## Computed electron affinity, ionisation energy and band gap of selected films with (110) faces that contain germanium

We report calculated electron affinity, ionisation energy and band gap for 8 films with (110) faces that contain germanium. Calculations used PBE in SIESTA. All structures had been relaxed with PBEsol prior to these calculations.

```
crystal	crystal structure	film	electron affinity (eV)	ionisation energy (eV)	band gap (eV)
Si3Ge2(110)	C2/m	7.7 Å, H-capped	3.26	4.8	1.55
GeO2(110)	C222_1	4.4 Å	4.64	8.1	3.47
Ge(110)	Ia-3	4.9 Å, H-capped	3.26	4.8	1.54
CdGeAs2(110)	I-42d	6.3 Å	4.61	5.0	0.37
GeSn(110)	zinc blende	4.3 Å, H-capped	3.12	4.8	1.69
HfGeTe4(110)	Cmc2_1	3.8 Å	3.74	4.9	1.18
SiGe(110)	zinc blende	7.8 Å, H-capped	3.23	4.5	1.31
SiGeO4(110)	I4_1md	4.3 Å	5.52	8.6	3.08
```

A larger electron affinity is mostly accompanied by a higher ionisation energy. SiGe(110) deviates from this trend: its electron affinity (3.23 eV) exceeds that of GeSn(110) (3.12 eV), yet its ionisation energy (4.5 eV) is lower than that of GeSn(110) (4.8 eV). Electron affinity is almost the same for GeO2(110) and CdGeAs2(110) (4.64 eV, 4.61 eV), whereas their ionisation energy values are 8.1 eV and 5.0 eV. SiGeO4(110) has the largest electron affinity in the table (5.52 eV), and GeSn(110) has the smallest electron affinity (3.12 eV).